Calculated values of ionisation energy, electron affinity and band gap are given below for 12 films that contain potassium. All calculations used PBE0@PBE and were run in GPAW. Structural relaxation was carried out separately, with r2SCAN, prior to these calculations.

| crystal | crystal structure | film | ionisation energy (eV) | electron affinity (eV) | band gap (eV) |
|---|---|---|---|---|---|
| K2Zn6O7(100) | P4_2/mnm | 10.8 Å | 6.8 | 3.3 | 3.5 |
| KSbS2(001) | C2/c | 8.8 Å | 5.4 | 2.6 | 2.8 |
| KInS2(11-20) | R-3m | 5.9 Å | 5.7 | 2.2 | 3.4 |
| KBiS2(11-20) | R-3m | 8.2 Å | 5.2 | 1.8 | 3.4 |
| K4HgP2(11-20) | R-3m | 11.2 Å | 3.5 | 1.7 | 1.8 |
| KNO3(11-20) | R3m | 5.5 Å | 8.0 | 1.6 | 6.3 |
| KHgS(001) | C2/m | 14.2 Å | 3.9 | 1.5 | 2.4 |
| RbK2Cl3(010) | Immm | 6.4 Å | 7.5 | 0.7 | 6.8 |
| KHF2(100) | I4/mcm | 11.2 Å | 10.5 | 0.7 | 9.8 |
| KCl(110) | CsCl type | 13.2 Å | 7.0 | 0.7 | 6.3 |
| KClO3(010) | P2_1/m | 11.2 Å | 8.2 | 0.6 | 7.6 |
| K2HBrO(100) | P2_1/m | 19.0 Å | 6.2 | 0.5 | 5.7 |

At the top of the range for band gap is KHF2(100), with 9.8 eV. At the bottom is K4HgP2(11-20), with 1.8 eV. On the whole, crystals with a higher ionisation energy also have a larger band gap. Compare K2Zn6O7(100) with K2HBrO(100): ionisation energy 6.8 eV against 6.2 eV, band gap 3.5 eV against 5.7 eV. Here the higher ionisation energy comes with a smaller band gap, contrary to the tendency. Averaged over the 4 crystals that contain sulfur, the band gap is 3.0 eV. For the others the mean is 6.0 eV.